**Electron affinity, ionisation energy and band gap for a set of sheets that contain chlorine**

For 13 sheets that contain chlorine, the electron affinity, ionisation energy and band gap below were calculated with PBE0@PBE in GPAW 26.7.0. The structures had been relaxed beforehand with a different method, PBE+D3(BJ).

```
crystal             form  electron affinity (eV)  ionisation energy (eV)  band gap (eV)
MgCl2           4 layers                    1.59                     9.4            7.8
AlCl3           3 layers                    1.70                     9.2            7.5
MgZnCl4     single layer                    2.49                     9.4            6.9
MgCdCl4     single layer                    2.84                     9.3            6.5
NbS2Cl2     single layer                    3.10                     6.4            3.3
HfNCl       single layer                    3.15                     7.2            4.0
ZnCdCl4         2 layers                    3.18                     9.2            6.0
AlGaCl6         2 layers                    3.22                     9.3            6.0
CdBiClO2        2 layers                    3.50                     8.3            4.8
CdCl2           2 layers                    3.54                     9.3            5.8
LiBiBr2Cl2      5 layers                    3.58                     7.7            4.2
GaTeCl          2 layers                    3.66                     7.3            3.7
LiBiCl4         2 layers                    3.96                     8.5            4.5
```

Those that contain magnesium, 3 in all, average 9.4 eV in ionisation energy. The remaining crystals average 8.2 eV. As a tendency, the ionisation energy is higher where the band gap is larger. An exception: AlCl3 has a larger band gap than AlGaCl6 (7.5 eV against 6.0 eV), and still its ionisation energy of 9.2 eV is lower than that of AlGaCl6, 9.3 eV.